The table lists the mean nearest-neighbour distance, density and net spin moment per atom of 10 crystals that contain copper, as calculated with PBE in SIESTA. The mean atomic mass is not a calculated result but follows from the formula.

| crystal | mean nearest-neighbour distance (Å) | density (g/cm³) | net moment per atom (μB) | mean atomic mass (u) |
|---|---|---|---|---|
| LiCuPO4 (R-3) | 1.68 | 3.37 | 0.000 | 23.64 |
| MnCu2SnS4 (I-42m) | 2.35 | 4.27 | 0.605 | 53.62 |
| Co2Cu (P4/mmm) | 2.38 | 7.36 | 1.199 | 60.47 |
| CoNiCu (Imm2) | 2.49 | 8.94 | 0.775 | 60.39 |
| CoCu (WC type) | 2.50 | 8.90 | 0.831 | 61.24 |
| Co5CuSn2 (Pmm2) | 2.54 | 9.31 | 0.764 | 74.45 |
| Ni2CuAg (Heusler) | 2.56 | 9.26 | 0.100 | 72.20 |
| Ni2CuIr3 (P3m1) | 2.58 | 15.89 | 0.287 | 126.27 |
| Cu2PtRh (I-4m2) | 2.68 | 12.96 | 0.162 | 106.27 |
| YCoCu (Imma) | 2.69 | 7.39 | 0.183 | 70.46 |

Among the crystals listed, the mean nearest-neighbour distance is largest for YCoCu at 2.69 Å and smallest for LiCuPO4 at 1.68 Å. A tendency is seen for the mean atomic mass to be higher in crystals whose mean nearest-neighbour distance is larger. An exception is YCoCu: its mean nearest-neighbour distance is larger than that of Co5CuSn2 (2.69 Å against 2.54 Å), yet its mean atomic mass is lower (70.46 u against 74.45 u). A similar mean nearest-neighbour distance does not imply a similar mean atomic mass: Co5CuSn2 and Ni2CuIr3 have 2.54 Å and 2.58 Å but 74.45 u and 126.27 u.